## Formation energy, density and volume per atom calculated for crystals that contain manganese

Using SevenNet, the formation energy, density and volume per atom of the 8 crystals that contain manganese collected in this table were computed with SevenNet-0. Unlike the other columns, the mean atomic mass comes from the formula alone, not from the calculations.

<table>
<tr><th>crystal</th><th>structure</th><th>formation energy (eV/atom)</th><th>mean atomic mass (u)</th><th>density (g/cm³)</th><th>volume per atom (Å³)</th></tr>
<tr><td>MnCdS2</td><td>P3m1</td><td>−0.592</td><td>57.87</td><td>3.985</td><td>24.12</td></tr>
<tr><td>MnCo2Si</td><td>Heusler</td><td>−0.454</td><td>50.22</td><td>7.475</td><td>11.16</td></tr>
<tr><td>Mn3CoB4</td><td>Pm</td><td>−0.444</td><td>33.37</td><td>6.824</td><td>8.12</td></tr>
<tr><td>Mn3Al3Rh2</td><td>P-6m2</td><td>−0.410</td><td>56.45</td><td>6.082</td><td>15.41</td></tr>
<tr><td>Na2MnZnSb2</td><td>P-4m2</td><td>−0.231</td><td>68.30</td><td>4.522</td><td>25.08</td></tr>
<tr><td>Mn3W</td><td>Fm-3m</td><td>−0.054</td><td>87.16</td><td>11.631</td><td>12.44</td></tr>
<tr><td>MnCo</td><td>P4/mmm</td><td>−0.022</td><td>56.94</td><td>8.967</td><td>10.54</td></tr>
<tr><td>MnFeNi</td><td>P3m1</td><td>0.002</td><td>56.49</td><td>8.808</td><td>10.65</td></tr>
</table>

Of all entries, MnCdS2 has the lowest formation energy at −0.592 eV/atom, whereas MnFeNi reaches 0.002 eV/atom, the highest formation energy listed. In most cases, a higher formation energy goes together with a higher density. An exception is Na2MnZnSb2: its formation energy (−0.231 eV/atom) is higher than that of MnCo2Si (−0.454 eV/atom), yet its density, 4.522 g/cm³, is lower than that of MnCo2Si (7.475 g/cm³).